### Table of change in volume per atom, distance to the site's neighbours and gap between filled and empty levels: point defects in crystals that contain rubidium

The following 18 point defects in crystals that contain rubidium were calculated with r2SCAN in VASP, and the table reports their change in volume per atom, distance to the site's neighbours and gap between filled and empty levels.

| crystal | crystal structure | defect | change in volume (%) | mean distance to neighbours (Å) | gap between filled and empty levels (eV) |
|---|---|---|---|---|---|
| RbNa2BO3 | Pmmn | 8.33% H | 6.8 | 1.2513 | 0.00 |
| RbSO2F | P2_1/m | 25% H | −3.7 | 1.3718 | 0.00 |
| Rb3NbO8 | I-42m | N-doped, cell of 24 atoms | 1.0 | 1.3757 | 2.10 |
| RbLuO2 | R-3m | 14.3% Hf | −1.1 | 2.1338 | 0.00 |
| Rb3KZnP2 | R3m | 12.5% Se | 2.7 | 2.3224 | 0.00 |
| RbNaH2 | P4/mmm | Sr-doped, cell of 32 atoms | −3.0 | 2.5063 | 0.00 |
| RbKH2 | P4/mmm | Sr-doped, cell of 32 atoms | 0.0 | 2.5684 | 0.00 |
| RbZn4As3 | P4/mmm | Sn-doped, cell of 32 atoms | 1.0 | 2.7150 | 0.00 |
| CsRbSnI6 | F-43m | Ga-doped, cell of 36 atoms | −2.0 | 2.7962 | 0.00 |
| Rb2NaFeF6 | Fm-3m | K-doped, cell of 40 atoms | −0.7 | 2.9461 | 2.72 |
| RbF | rock salt | Cl-doped, cell of 32 atoms | 4.1 | 3.0528 | 6.04 |
| RbCaF3 | cubic perovskite | K-doped, cell of 35 atoms | −0.3 | 3.1318 | 7.35 |
| RbKAu2 | Heusler | 12.5% Ba | −0.5 | 3.2982 | 0.00 |
| RbYS2 | R-3m | Cs-doped, cell of 28 atoms | 1.1 | 3.3787 | 2.72 |
| Rb2ZnNiCl6 | P-3m1 | K-doped, cell of 30 atoms | −0.7 | 3.5580 | 2.45 |
| RbBr | rock salt | I-doped, cell of 32 atoms | 1.4 | 3.5784 | 4.70 |
| Cs3RbBr4 | Im-3m | I-doped, cell of 32 atoms | 1.5 | 3.8041 | 4.76 |
| Rb2TeBr6 | Fm-3m | K-doped, cell of 36 atoms | −0.4 | 3.8169 | 2.14 |

There is a general tendency for the distance to the site's neighbours to increase along with the gap between filled and empty levels, with some departures from it. A case that does not fit is the comparison of Cl-doped RbF (gap between filled and empty levels 6.04 eV, distance to the site's neighbours 3.0528 Å) with K-doped Rb2TeBr6 (gap between filled and empty levels 2.14 eV, distance to the site's neighbours 3.8169 Å), where the larger gap between filled and empty levels is accompanied by a smaller distance to the site's neighbours. Likewise, N-doped Rb3NbO8 has a larger gap between filled and empty levels than Sn-doped RbZn4As3 (2.10 eV and 0.00 eV, respectively), but a smaller distance to the site's neighbours (1.3757 Å and 2.7150 Å). The distances to the site's neighbours range from 1.2513 Å for RbNa2BO3 with 8.33% H to 3.8169 Å for K-doped Rb2TeBr6. A mean distance to the site's neighbours of 1.5332 Å is found for the 4 crystals that contain oxygen, against 3.1052 Å for all other entries.